Computed distance to the site's neighbours, change in volume per atom and density of states near the Fermi level, point defects in crystals that contain sulfur

The table lists distance to the site's neighbours, change in volume per atom and density of states near the Fermi level for 8 point defects in crystals that contain sulfur, calculated with HSE06 in the unnamed plane-wave code.

```
crystal  crystal structure                      defect  mean distance to neighbours (Å)  change in volume (%)  DOS within 0.4 eV of the Fermi level (states/eV per atom)
Nb3S4               P6_3/m   V-doped, cell of 28 atoms                           2.5391                  -1.1                                                       0.31
CuAsS                 Pnma   P-doped, cell of 48 atoms                           2.2990                  -0.7                                                       0.02
NbS                WC type                     3.7% Se                           2.5746                   0.6                                                       0.50
Zr2S             CdI2 type  Te-doped, cell of 27 atoms                           2.7406                   2.7                                                       0.33
Cu3SbS4              I-42m                     6.25% N                           1.9754                  -3.1                                                       0.25
V5S4                  I4/m   C-doped, cell of 27 atoms                           2.1510                  -1.6                                                       0.38
TiS              NiAs type  Se-doped, cell of 36 atoms                           2.5380                   0.9                                                       0.38
Cu2GeS3               Imm2   P-doped, cell of 30 atoms                           2.2363                   0.1                                                       0.10
```

The change in volume per atom spans -3.1 % (Cu3SbS4 with 6.25% N) to 2.7 % (Te-doped Zr2S). In most cases a larger distance to the site's neighbours comes with a larger change in volume per atom. V-doped Nb3S4 and P-doped Cu2GeS3 run against this: V-doped Nb3S4 has the larger distance to the site's neighbours (2.5391 Å against 2.2363 Å), yet its change in volume per atom is smaller, -1.1 % against 0.1 %. The 3 crystals that contain copper have a mean change in volume per atom of -1.2 %. The others average 0.3 %.